Using Quantum ESPRESSO at the PBEsol level, I obtained the mean nearest-neighbour distance, band gap and work function for 20 films that contain barium, as tabulated below.

| crystal | crystal structure | film | mean nearest-neighbour distance (Å) | band gap (eV) | work function (eV) |
|---|---|---|---|---|---|
| BaTl2(11-20) | P6_3/mmc | 5.2 Å | 3.2071 | 0.00 | 3.3 |
| Ba2Sr2P2O(100) | I4/mmm | 12.1 Å | 2.7508 | 0.00 | 2.5 |
| BaCoNiAs2(100) | I-4m2 | 4.0 Å | 2.4197 | 0.00 | 4.3 |
| Ba2CuO3(001) | Immm | 12.9 Å | 2.1811 | 0.00 | 1.6 |
| Ba5Pb9Sb6(0001) | – | 14 Å, Sb at the surface | 3.2993 | 0.00 | 3.5 |
| BaPb3(0001) | – | 14 Å, Pb at the surface | 3.3650 | 0.00 | 3.2 |
| BaHgPb(001) | C2/m | 6.1 Å | 3.1909 | 0.00 | 2.7 |
| BaAl2In2(010) | Imm2 | 4.7 Å | 2.8967 | 0.00 | 3.7 |
| BaRu2P2(101) | I4/mmm | 7.6 Å | 2.4941 | 0.00 | 4.3 |
| BaCo2As2(101) | I4/mmm | 7.4 Å | 2.4585 | 0.00 | 3.9 |
| BaSr(010) | Cmmm | 10.1 Å | 4.0748 | 0.00 | 2.6 |
| Ba2N(10-11) | R-3m | 16.8 Å | 2.6480 | 0.00 | 2.1 |
| BaCa(110) | CsCl type | 9.8 Å | 3.9181 | 0.00 | 2.6 |
| BaSi2(11-20) | P6/mmm | 6.2 Å | 2.7343 | 0.00 | 3.3 |
| Ba2TiNbS6(10-10) | P-3m1 | 5.8 Å | 2.5666 | 0.00 | 3.7 |
| Ba3NaN(11-20) | P6_3/mmc | 16.7 Å | 2.9823 | 0.00 | 2.5 |
| BaPt(11-20) | NiAs type | 10.0 Å | 2.8627 | 0.00 | 2.4 |
| Ba3Sr(110) | Fm-3m | 10.3 Å | 4.1218 | 0.00 | 2.5 |
| BaSrCuO3(001) | – | 13 Å, Sr at the surface | 2.1543 | 0.00 | 2.3 |
| Ba2Ca5(100) | C2/m | 13.1 Å | 3.8158 | 0.00 | 2.7 |

Of all entries, Ba3Sr(110) has the largest mean nearest-neighbour distance (4.1218 Å) and BaSrCuO3(001) the smallest (2.1543 Å). In these data, knowing the work function of a crystal says little about its mean nearest-neighbour distance.